# Transverse speed of sound, shear modulus, longitudinal speed of sound and elastic constant C13 of crystals of space group R3

The table lists the transverse speed of sound, shear modulus, longitudinal speed of sound and elastic constant C13 of 9 crystals of space group R3, as calculated with MACE-MPA-0 in MACE.

\begin{tabular}{lrrrr}
\hline
crystal & transverse speed of sound (km/s) & shear modulus (GPa) & longitudinal speed of sound (km/s) & C13 (GPa) \\
\hline
GaIn6Sb7 & 1.85 & 19 & 3.5 & 23.9 \\
ZnSiBi2O6 & 1.74 & 26 & 3.9 & 35.2 \\
Sc2AlInSe6 & 2.17 & 23 & 4.3 & 42.5 \\
NaTaNbAgO6 & 2.19 & 29 & 4.4 & 35.9 \\
LiAgIr2O6 & 2.45 & 54 & 5.1 & 133.4 \\
Zn3TeO6 & 2.49 & 38 & 5.6 & 86.4 \\
Sc2AlInS6 & 3.08 & 32 & 6.0 & 53.3 \\
Li2TaSbO6 & 3.83 & 93 & 6.3 & 83.1 \\
Ti2GaCuO6 & 3.44 & 61 & 7.1 & 103.5 \\
\hline
\end{tabular}

- The highest transverse speed of sound in the table is found for Li2TaSbO6 (3.83 km/s), the lowest for ZnSiBi2O6 (1.74 km/s).
- Crystals with a higher longitudinal speed of sound tend to have a higher transverse speed of sound as well.
- ZnSiBi2O6 and GaIn6Sb7 go against this. Although the longitudinal speed of sound of ZnSiBi2O6 (3.9 km/s) is higher than that of GaIn6Sb7 (3.5 km/s), a lower transverse speed of sound is obtained for ZnSiBi2O6: 1.74 km/s against 1.85 km/s.